For each of 7 crystals of the CsCl type, the table gives lattice parameter a, maximum zone-centre phonon frequency without LO shift and elastic constant C11. The values come from calculations with EAM, carried out in LAMMPS.

```
crystal  a (Å)  max. phonon at Γ, no LO shift (cm⁻¹)  C11 (GPa)
AgPb      3.59                                 104.7      69.56
TiMo      3.20                                 247.1     265.45
AlPt      3.14                                 198.9      46.72
TiNi      3.05                                 266.7     145.84
CuPd      3.01                                 205.2     126.60
CoCu      2.86                                 260.4     116.56
AlCo      2.80                                 372.8     261.67
```

Crystals with a larger lattice parameter a tend to have a lower maximum zone-centre phonon frequency without LO shift. The tendency does not hold in every case. Compare TiMo and AlPt: the former has the larger lattice parameter a (3.20 Å against 3.14 Å), but its maximum zone-centre phonon frequency without LO shift is higher (247.1 cm⁻¹ against 198.9 cm⁻¹).